**Gap between filled and empty levels and change in volume per atom for a set of point defects in crystals that contain oxygen**

Calculated values of gap between filled and empty levels and change in volume per atom are reported here for 15 point defects in crystals that contain oxygen. All calculations used optB88-vdW as implemented in CP2K 2026.2.

```
crystal,crystal structure,defect,gap between filled and empty levels (eV),change in volume (%)
Ba2ZrHfO6,P4/mmm,"Ni-doped, cell of 40 atoms",0.34,-2.7
GeSnO4,Cmmm,"Si-doped, cell of 24 atoms",0.94,-2.3
CeO2,fluorite,"Zr-doped, cell of 24 atoms",0.70,-2.5
Ga4SnO8,C2/m,"Al-doped, cell of 26 atoms",1.94,-1.1
BaTiO3,P4mm,12.5% Sr,1.74,-1.1
SrSnO3,Pnma,"In-doped, cell of 40 atoms",0.00,0.9
CaCdO2,P4/mmm,"Al-doped, +3.6% biaxial strain in the (001) plane, cell of 32 atoms",0.00,-1.1
Sr2Ca2BiSbO,I4mm,"As-doped, cell of 35 atoms",0.88,-1.6
LuVO4,I4_1/a,12.5% Se,1.15,15.0
SrTiO3,cubic perovskite,"Si-doped, cell of 40 atoms",1.76,-2.2
BaSnO3,cubic perovskite,"Ge-doped, cell of 40 atoms",0.00,-1.6
CdSnO3,C2/m,16.7% Sb,0.00,1.6
SrSc2O4,Cmcm,"Bi-doped, cell of 42 atoms",2.22,2.9
HfTiGe2O8,Pmm2,6.25% Cl,0.00,3.2
Mg2GeSnO6,R3,"In-doped, cell of 40 atoms",0.00,3.2
```

In this table, change in volume per atom and gap between filled and empty levels appear unrelated.